Calculations with SevenNet-l3i5, carried out in SevenNet 0.13.0, give the density, Debye temperature, shear modulus and bulk modulus of the 12 crystals of space group Imm2 listed below.

```
crystal     density (g/cm³)  elastic Debye temperature (K)  shear modulus (GPa)  bulk modulus (GPa)
NbIr2RuO8             8.678                            411                   65              233.60
CoNiCu                9.170                            459                   85              220.50
TiSiGeSnO8            5.358                            708                  115              213.81
TaNbP2                8.685                            443                   98              202.75
CoCu3Ag               9.081                            284                   36              127.84
Si3GeC2               3.667                            611                   72              118.34
TiNbO4                3.053                            334                   21              102.64
CuSi2P3               3.298                            433                   38               88.13
AlGaInP3              3.720                            371                   37               66.98
Zn5TeSe2S2            4.814                            253                   23               59.07
Zn3CdHgSe5            5.726                            196                   17               50.18
Ca3Al2GaSb            3.205                            261                   18               38.51
```

A tendency can be seen for the shear modulus to be higher in crystals whose Debye temperature is higher. An exception to the tendency is found in Si3GeC2 and TaNbP2, where the Debye temperature is higher for Si3GeC2 (611 K versus 443 K) while the shear modulus of Si3GeC2 is lower (72 GPa versus 98 GPa). The Debye temperature spans from 196 K for Zn3CdHgSe5 up to 708 K for TiSiGeSnO8.

Whether all of these crystals can actually be made is not shown by calculations of this kind, and some of them exist only on paper.